Below are 7 crystals of space group R-3m, each with its density, lattice parameter a and basal-plane product of resistivity and mean free path as calculated with r2SCAN in VASP 6.6.1.

```
crystal	density (g/cm³)	a (Å)	basal-plane product of resistivity and mean free path (×10⁻¹⁶ Ω m²)
PtIr	21.74	2.764	4.4
Y2C	4.54	3.620	17.4
Ba2N	4.51	4.011	26.6
Y2B	3.93	3.820	15.4
Y2Si	3.78	4.123	24.7
Ca2N	2.16	3.601	22.5
Li	0.56	3.080	9.4
```

- A larger basal-plane product of resistivity and mean free path tends to go with a larger lattice parameter a in this table.
- The tendency does not hold between Ca2N and Y2B: the basal-plane product of resistivity and mean free path is 22.5 ×10⁻¹⁶ Ω m² for Ca2N and 15.4 ×10⁻¹⁶ Ω m² for Y2B, but the lattice parameter a is 3.601 Å for Ca2N and 3.820 Å for Y2B, so Ca2N has the smaller lattice parameter a.
- PtIr marks the lower end of the basal-plane product of resistivity and mean free path values with 4.4 ×10⁻¹⁶ Ω m², and Ba2N the upper end with 26.6 ×10⁻¹⁶ Ω m².